# Data set of point defects in crystals that contain nitrogen: maximum gap near the Fermi level and maximum atomic spin moment

The maximum gap near the Fermi level and maximum atomic spin moment listed here for 6 point defects in crystals that contain nitrogen are calculated values. We obtained them with r2SCAN-L in VASP. The atomic positions and cell shapes were taken from a prior relaxation with r2SCAN.

\begin{tabular}{lrrrr}
\hline
crystal & crystal structure & defect & max. gap near the Fermi level (eV) & max. spin moment of an atom (μB) \\
\hline
AlN & wurtzite & Na-doped, cell of 48 atoms & 3.7 & 0.370 \\
Ge2N2O & Cmc2\_1 & In-doped, cell of 40 atoms & 2.6 & 0.217 \\
BN & wurtzite & Se-doped, cell of 48 atoms & 1.6 & 0.333 \\
Si3N4 & P6\_3/m & Nb-doped, cell of 42 atoms & 2.0 & 0.680 \\
MgCN2 & R-3m & Sb-doped, cell of 64 atoms & 2.2 & 0.330 \\
ZnSiN2 & Pna2\_1 & Sb-doped, cell of 32 atoms & 1.9 & 0.186 \\
\hline
\end{tabular}

Knowing the maximum atomic spin moment of a crystal in this table tells you little about its maximum gap near the Fermi level. The largest maximum gap near the Fermi level here is that of Na-doped AlN, 3.7 eV, and the smallest is that of Se-doped BN, 1.6 eV.